# Table of maximum shift of a host atom, defect formation energy and outward shift of the neighbours for oxygen vacancies

16 oxygen vacancies were calculated with MACE-MPA-0 in MACE. The table gives their maximum shift of a host atom, defect formation energy and outward shift of the neighbours.

| crystal | crystal structure | defect | max. shift of a host atom (Å) | defect formation energy (eV) | mean outward shift of neighbours (Å) |
|---|---|---|---|---|---|
| MgSc2O4 | spinel | O vacancy, cell of 27 atoms | 0.11 | 7.1 | 0.1 |
| Ba2ZrNbO6 | P4/mmm | O vacancy (next to 1 Nb and 1 Zr), cell of 29 atoms | 0.09 | 6.3 | 0.0 |
| ZrHf2Si4SnO16 | Immm | O vacancy (site 2 of 5), cell of 23 atoms | 0.16 | 6.1 | 0.2 |
| Mg2ZnO3 | P2_1/m | O vacancy (next to 4 Mg and 2 Zn), cell of 23 atoms | 0.32 | 6.0 | 0.0 |
| Ba2HfO4 | I4/mmm | O vacancy (next to 2 Hf), cell of 34 atoms | 0.17 | 5.9 | 0.1 |
| ZrHf2TiO8 | Pm | O vacancy (next to 3 Hf and 1 Zr), cell of 23 atoms | 0.17 | 5.9 | 0.1 |
| Ba2HfTiO6 | Amm2 | O vacancy (next to 1 Hf and 1 Ti), cell of 29 atoms | 0.12 | 5.8 | 0.1 |
| La3YO6 | P3m1 | O vacancy (site 2 of 6), cell of 29 atoms | 0.37 | 5.7 | 0.1 |
| Y2O3 | Ia-3 | O vacancy, cell of 39 atoms | 0.21 | 5.7 | 0.2 |
| ZnBeO2 | I-42d | O vacancy, cell of 31 atoms | 0.36 | 5.4 | 0.3 |
| HfSi2SnO8 | Cmm2 | O vacancy (site 3 of 4), cell of 23 atoms | 0.66 | 4.9 | 0.3 |
| HfGeO4 | P6_3mc | O vacancy (site 2 of 2), cell of 35 atoms | 0.48 | 4.5 | -0.3 |
| Al2H2SO3 | – | O vacancy (site 3 of 3), sheet, cell of 31 atoms | 1.03 | 4.4 | -1.0 |
| Ba6Bi3O2 | I4/mmm | O vacancy, cell of 32 atoms | 0.37 | 4.3 | 0.2 |
| HfGeSn2O8 | Immm | O vacancy (next to 1 Ge and 2 Sn), cell of 23 atoms | 0.22 | 3.9 | 0.0 |
| Ir3RuO8 | Immm | O vacancy (site 1 of 3), cell of 23 atoms | 0.18 | 3.8 | -0.1 |

The defect formation energy is highest for the O vacancy in MgSc2O4 at 7.1 eV and lowest for the O vacancy in Ir3RuO8 at 3.8 eV. Crystals with a larger maximum shift of a host atom mostly have a lower defect formation energy. The trend breaks for the O vacancy in La3YO6 and the O vacancy in Ir3RuO8. Although the maximum shift of a host atom of the O vacancy in La3YO6 is larger, at 0.37 Å against 0.18 Å, its defect formation energy of 5.7 eV is higher than the 3.8 eV of the O vacancy in Ir3RuO8. The 3 crystals that contain zirconium have a mean defect formation energy of 6.1 eV, the others one of 5.2 eV.